We look at the density of states near the Fermi level, distance to the site's neighbours and change in volume per atom of 9 point defects in crystals that contain tin. The numbers are calculated, not measured. The method is LAK, and the program is VASP.

```
crystal      crystal structure    defect  DOS within 0.4 eV of the Fermi level (states/eV per atom)  mean distance to neighbours (Å)  change in volume (%)
V3Sn                     Pm-3n  16.7% Mo                                                       1.02                             2.92                   1.3
MnCu2SnS4                I-42m    25% Br                                                       0.15                             2.78                  10.3
IrSn2                 fluorite    25% Sb                                                       0.25                             2.78                   0.9
Si4GeSn3                 P-43m    25% Ga                                                       0.33                             2.64                   2.4
Si3Ge4Sn3C2               Pmm2    25% As                                                       0.26                             2.57                   0.8
SiGeSn                    P3m1    25% Ga                                                       0.18                             2.54                  -3.4
SiSn                        Cm    25% Ga                                                       0.23                             2.53                  -6.0
Ge3Sn                   P6_3mc  12.5% Al                                                       0.10                             2.52                  -1.5
Si5Ge3Sn3C5                 Pm     20% B                                                       0.07                             1.92                   1.4
```

- The range of the distance to the site's neighbours runs from 1.92 Å for Si5Ge3Sn3C5 with 20% B to 2.92 Å for V3Sn with 16.7% Mo.
- Crystals with a larger distance to the site's neighbours mostly have a higher density of states near the Fermi level as well. This is a tendency, not a strict rule.
- MnCu2SnS4 with 25% Br and Si3Ge4Sn3C2 with 25% As do not fit the tendency. MnCu2SnS4 with 25% Br has a larger distance to the site's neighbours (2.78 Å, against 2.57 Å for Si3Ge4Sn3C2 with 25% As). Its density of states near the Fermi level is lower all the same (0.15 states/eV per atom, against 0.26 states/eV per atom).
- Consider the 5 crystals that contain germanium. Their distance to the site's neighbours averages 2.44 Å. For all other crystals, the average is 2.75 Å.